## Crystals that contain phosphorus: density, mean nearest-neighbour distance, formation energy and band gap

The table lists the density, mean nearest-neighbour distance, formation energy and band gap of 14 crystals that contain phosphorus. All values were calculated with WC in Quantum ESPRESSO.

```
crystal   structure  density (g/cm³)  mean nearest-neighbour distance (Å)  formation energy (eV/atom)  band gap (eV)
LuAlP2         P3m1            4.494                               2.4367                       -0.69           1.52
MoP         WC type            7.377                               2.4468                       -0.75           0.00
GaAlP2         P3m1            3.223                               2.3648                       -0.49           1.36
GaBP2          P3m1            3.774                               2.0789                       -0.15           0.22
Ba6AsPN2      Fm-3m            5.189                               2.8974                       -0.74           0.00
GaBAsP         Pmm2            4.654                               2.1394                       -0.08           0.00
GaInAsP        Pmm2            5.031                               2.4500                       -0.25           0.19
GaP       rock salt            5.045                               2.5496                       -0.06           0.00
AlGaAsP        Pmm2            3.910                               2.3940                       -0.43           1.11
Ga3InP4       P-43m            4.326                               2.3931                       -0.33           1.10
CsK2P       Heusler            3.082                               3.4860                       -0.20           1.25
AgPO3           R3m            4.603                               1.6870                       -1.19           1.08
LaP       rock salt            5.265                               2.9922                       -1.57           0.00
ScAlP2         P3m1            2.413                               2.4163                       -0.71           1.57
```

There is an inverse tendency between density and band gap. Crystals with a higher density mostly show a smaller band gap. An example against the trend is LuAlP2. Its density of 4.494 g/cm³ exceeds the 3.774 g/cm³ of GaBP2. Its band gap of 1.52 eV is nonetheless larger than that of GaBP2, which is 0.22 eV. GaBAsP and AgPO3 have nearly the same density, at 4.654 g/cm³ and 4.603 g/cm³. Their band gaps differ clearly, at 0.00 eV and 1.08 eV.